For 8 crystals that contain arsenic, the mean nearest-neighbour distance and density given here were calculated with PET-OMAD-S, using UPET. The mean atomic mass is taken from the formula of each crystal, not from the calculations.

| crystal | structure | mean atomic mass (u) | mean nearest-neighbour distance (Å) | density (g/cm³) |
|---|---|---|---|---|
| ScGaAsP | R3m | 55.14 | 2.435 | 3.8 |
| Ga5As2P3 | R3m | 59.14 | 2.376 | 4.7 |
| B4SbAsP2 | Pmm2 | 37.73 | 2.023 | 4.7 |
| AlSb2As3 | I-4m2 | 82.54 | 2.606 | 4.9 |
| In4As3N | Amm2 | 87.26 | 2.406 | 5.9 |
| La4As3P | Pm-3m | 101.42 | 3.055 | 5.9 |
| Ta2Nb4AsP5 | Imm2 | 80.28 | 2.521 | 8.4 |
| LaPd2As2 | I4/mmm | 100.32 | 2.673 | 8.7 |

- Among these crystals, La4As3P has the largest mean nearest-neighbour distance, at 3.055 Å, and B4SbAsP2 the smallest, at 2.023 Å.
- As a rule, though with some exceptions, the crystals with the higher mean atomic masses also have the larger mean nearest-neighbour distances.
- For In4As3N (mean atomic mass 87.26 u, mean nearest-neighbour distance 2.406 Å) and Ta2Nb4AsP5 (mean atomic mass 80.28 u, mean nearest-neighbour distance 2.521 Å), the tendency fails: the higher mean atomic mass belongs to In4As3N, yet its mean nearest-neighbour distance is smaller.

Whether each of these crystals can actually be made is not decided by such calculations, and some exist only on paper.